For 8 crystals with the rock-salt structure, the longitudinal speed of sound, bulk modulus and mean nearest-neighbour distance given below were obtained from CHGNet 0.3.0 calculations performed with the chgnet package.

| crystal | longitudinal speed of sound (km/s) | bulk modulus (GPa) | mean nearest-neighbour distance (Å) |
|---|---|---|---|
| LaBi | 2.866 | 53.8 | 3.31 |
| GeSe | 3.376 | 43.5 | 2.83 |
| ZnS | 5.141 | 87.5 | 2.56 |
| AlN | 9.899 | 216.0 | 2.03 |
| SnSe | 2.911 | 46.3 | 3.03 |
| GaAs | 3.075 | 44.2 | 2.72 |
| PbSe | 2.249 | 34.4 | 3.11 |
| MoC | 6.256 | 316.0 | 2.19 |

In general, a higher bulk modulus is accompanied by a higher longitudinal speed of sound. One departure from the trend involves LaBi and GeSe: LaBi has the higher bulk modulus of the two (53.8 GPa versus 43.5 GPa) but the lower longitudinal speed of sound (2.866 km/s versus 3.376 km/s). Among the crystals considered, MoC has the highest bulk modulus (316.0 GPa) and PbSe the lowest (34.4 GPa). The series GeSe 43.5 GPa, SnSe 46.3 GPa, PbSe 34.4 GPa shows no monotonic trend in the bulk modulus down the group. The mean bulk modulus is 41.4 GPa for the 3 crystals that contain selenium and 143.5 GPa for the rest of the set.